## Results: work function, density of states near the Fermi level and mean nearest-neighbour distance for films with (001) faces

Below are the work function, density of states near the Fermi level and mean nearest-neighbour distance for 7 films with (001) faces. All values are my own calculations, done with PBEsol in the unnamed code.

| crystal | crystal structure | film | work function (eV) | DOS within 0.2 eV of the Fermi level (states/eV per atom) | mean nearest-neighbour distance (Å) |
|---|---|---|---|---|---|
| CsSeO4(001) | I4_1/amd | 7.3 Å | 7.3 | 1.348 | 1.89 |
| IrO2(001) | Pa-3 | 4.9 Å | 5.5 | 0.807 | 1.90 |
| NiGe(001) | – | 12 Å, Ge at the surface | 4.5 | 0.458 | 2.33 |
| Nb2W(001) | – | 10 Å, Nb at the surface | 3.9 | 1.321 | 2.73 |
| TiNi2Si3(001) | – | 8 Å, Ti at the surface | 3.8 | 0.777 | 2.28 |
| Th2CoIr(001) | – | 8 Å, Ir at the surface | 3.7 | 0.689 | 2.71 |
| Y(001) | – | 10 Å, Y at the surface | 2.8 | 2.033 | 3.40 |

- Of all entries, Y(001) comes out with the largest mean nearest-neighbour distance (3.40 Å). The smallest mean nearest-neighbour distance is that of CsSeO4(001), at 1.89 Å.
- As a rule in this table, a larger mean nearest-neighbour distance goes together with a smaller work function.
- NiGe(001) and TiNi2Si3(001) go against this. NiGe(001) has the larger mean nearest-neighbour distance of the two, 2.33 Å compared with 2.28 Å, but its work function, 4.5 eV, is larger than the 3.8 eV of TiNi2Si3(001).